# Volume per atom and density of crystals that contain oxygen, a worked exercise

Consider the following 8 crystals that contain oxygen. Their volume per atom and density were calculated using the unnamed plane-wave code at the r2SCAN+D3(BJ)-ATM level, and the results are given in the table. Unlike the other columns, the mean atomic mass needs no calculation beyond the formula itself.

| crystal | structure | volume per atom (Å³) | density (g/cm³) | mean atomic mass (u) |
|---|---|---|---|---|
| LaAlO3 | cubic perovskite | 10.79 | 6.583 | 42.78 |
| CaZnO2 | R-3m | 11.47 | 4.974 | 34.36 |
| KNbO3 | P4mm | 12.87 | 4.644 | 36.00 |
| MgSiO3 | Ibam | 13.88 | 2.403 | 20.08 |
| In2CuSnO6 | P-6m2 | 12.41 | 6.796 | 50.79 |
| CaTiO3 | I4/mcm | 11.10 | 4.068 | 27.19 |
| Sr2TaAlO6 | Fm-3m | 11.73 | 6.782 | 47.92 |
| ZrHfO4 | Pc | 11.20 | 8.247 | 55.62 |

Of all the crystals listed, ZrHfO4 has the highest density (8.247 g/cm³) and MgSiO3 the lowest (2.403 g/cm³). Crystals with a higher density tend, on the whole, to have a higher mean atomic mass as well.

Compare CaZnO2 with KNbO3: CaZnO2 has the higher density, 4.974 g/cm³ as against 4.644 g/cm³, and yet its mean atomic mass (34.36 u) is lower than that of KNbO3 (36.00 u). Even with its heavier atoms, KNbO3 is less dense than CaZnO2. This is explained entirely by the volume per atom, 12.87 Å³ for KNbO3 compared with 11.47 Å³ for CaZnO2, because density equals mean atomic mass over volume per atom.